For 11 crystals that contain arsenic, the maximum zone-centre phonon frequency without LO shift and mean nearest-neighbour distance are given in the following table. The values were obtained from calculations with rSCAN in GPAW.

```
crystal                max. phonon at Γ, no LO shift (cm⁻¹)  mean nearest-neighbour distance (Å)
Al4AsP3 (I-42m)                                       434.2                                 2.38
AlAs (wurtzite)                                       367.0                                 2.46
AlGaSbAs (P3m1)                                       360.1                                 2.52
LiZnAs (half-Heusler)                                 333.2                                 2.56
GaAs (wurtzite)                                       272.3                                 2.46
InAs (wurtzite)                                       213.0                                 2.64
YAs (rock salt)                                       177.0                                 2.91
AlAs (rock salt)                                      173.1                                 2.63
LaAs (rock salt)                                      122.0                                 3.10
InAs (rock salt)                                      112.8                                 2.84
GaAs (rock salt)                                      110.1                                 2.66
```

It can be seen that maximum zone-centre phonon frequency without LO shift and mean nearest-neighbour distance mostly run in opposite directions: the crystals with a higher maximum zone-centre phonon frequency without LO shift usually have a smaller mean nearest-neighbour distance. The trend does not hold everywhere. Compared with GaAs (rock salt), YAs has a higher maximum zone-centre phonon frequency without LO shift (177.0 cm⁻¹ against 110.1 cm⁻¹), but its mean nearest-neighbour distance is larger (2.91 Å against 2.66 Å). For LaAs, the mean nearest-neighbour distance is largest in the table, at 3.10 Å. For Al4AsP3, it is smallest, at 2.38 Å.